# Densities of states near the Fermi level of crystals that contain zirconium

We calculated densities of states near the Fermi level for 11 crystals that contain zirconium with LDA, using FLEUR. The table gives the results. The calculations use structures relaxed with PBE. The mean atomic mass is derived from the formula rather than computed.

```
crystal             mean atomic mass (u)  DOS within 0.2 eV of the Fermi level (states/eV per atom)
ZrTiN2 (Pmmn)                      41.78                                                       0.33
ZrSi3 (I4/mmm)                     43.87                                                       0.50
Zr2TiC3 (I4/mmm)                   44.39                                                       0.14
Zr3N2 (R-3m)                       60.34                                                       0.55
SrZrPd4Si4 (P4mm)                  71.69                                                       0.53
ZrGa8 (I4/mmm)                     72.11                                                       0.58
ZrCu (Cm)                          77.39                                                       1.06
ZrHfSi2 (P2_1/m)                   81.47                                                       0.25
ZrHfIn2Si2 (P-3m1)                 92.59                                                       0.76
CaZrPd2Sn2 (R3m)                   96.93                                                       0.75
ZrHf (WC type)                    134.86                                                       0.95
```

The mean atomic mass and the density of states near the Fermi level largely follow each other: a higher mean atomic mass usually comes with a higher density of states near the Fermi level. The trend does not hold for ZrHfSi2 and Zr3N2. With 81.47 u against 60.34 u, the mean atomic mass of ZrHfSi2 is higher, while its density of states near the Fermi level, 0.25 states/eV per atom against 0.55 states/eV per atom, is lower. The highest density of states near the Fermi level is found for ZrCu and the lowest density of states near the Fermi level for Zr2TiC3, at 1.06 states/eV per atom and 0.14 states/eV per atom.